# Crystals that contain indium: maximum zone-centre phonon frequency without LO shift and electron–phonon coupling constant

This table lists maximum zone-centre phonon frequency without LO shift and electron–phonon coupling constant for 8 crystals that contain indium. All values were calculated with PBEsol in the unnamed code.

| crystal | structure | max. phonon at Γ, no LO shift (cm⁻¹) | electron–phonon coupling λ |
|---|---|---|---|
| InNi2Cu | P4/mmm | 249.99 | 0.12 |
| In2Ni3Ag | P-6m2 | 265.36 | 0.21 |
| Sc3InO | Pm-3m | 467.94 | 0.28 |
| InAg3 | Cu3Au type | 157.64 | 0.30 |
| Sc6In2O | Fm-3m | 425.28 | 0.33 |
| InCuAg2 | I-4m2 | 175.65 | 0.34 |
| InCuAuSb | P3m1 | 208.13 | 0.36 |
| Mg2InN | R-3m | 486.89 | 0.61 |

Knowing the maximum zone-centre phonon frequency without LO shift of a crystal here says little about its electron–phonon coupling constant. The electron–phonon coupling constant ranges from 0.12 for InNi2Cu to 0.61 for Mg2InN.